### Computed mean nearest-neighbour distance, elastic constant C12 and longitudinal speed of sound for crystals that contain magnesium

For 16 crystals that contain magnesium, the table gives the mean nearest-neighbour distance, elastic constant C12 and longitudinal speed of sound obtained from PET-OMat-S+D3(BJ) calculations in UPET.

```
crystal             mean nearest-neighbour distance (Å)  C12 (GPa)  longitudinal speed of sound (km/s)
MgSn2I6 (P-31m)                                  2.9806       19.0                               2.844
MgTe2 (Pa-3)                                     2.8221       29.1                               3.810
Mg5TeSe4 (I-4m2)                                 2.5891       29.5                               4.321
Mg2AsI (R3m)                                     2.6032       33.3                               3.346
Mg3Te2Se (P3m1)                                  2.6673       33.5                               3.886
Mg4Te3Se (P3m1)                                  2.6914       34.1                               3.792
MgZnCd2Te4 (P3m1)                                2.7397       34.4                               3.318
Mg2AsBr (R3m)                                    2.5558       38.3                               3.741
Mg2TeS (P3m1)                                    2.5227       39.7                               4.403
MgCdSe2 (R3m)                                    2.5924       40.2                               3.926
Mg4Te2SeS (P-42m)                                2.5610       41.6                               4.305
MgZn3Hg2Se6 (P31m)                               2.4994       41.9                               3.634
MgCdPb2P4 (I-4)                                  2.5503       45.5                               3.894
Mg3As2 (P-3m1)                                   2.6488       46.8                               5.165
Mg3P2 (P-3m1)                                    2.5596       54.8                               6.864
Mg3ZnO4 (R-3m)                                   2.1094       92.9                               8.302
```

At 2.9806 Å, the mean nearest-neighbour distance of MgSn2I6 is the largest in the set. That of Mg3ZnO4, 2.1094 Å, is the smallest. The elastic constant C12 and the mean nearest-neighbour distance tend to move in opposite directions: crystals with a higher elastic constant C12 mostly show a smaller mean nearest-neighbour distance. An exception is Mg3As2 against Mg2AsBr: Mg3As2 has the higher elastic constant C12 of the two (46.8 GPa against 38.3 GPa), yet its mean nearest-neighbour distance of 2.6488 Å is larger than that of Mg2AsBr (2.5558 Å).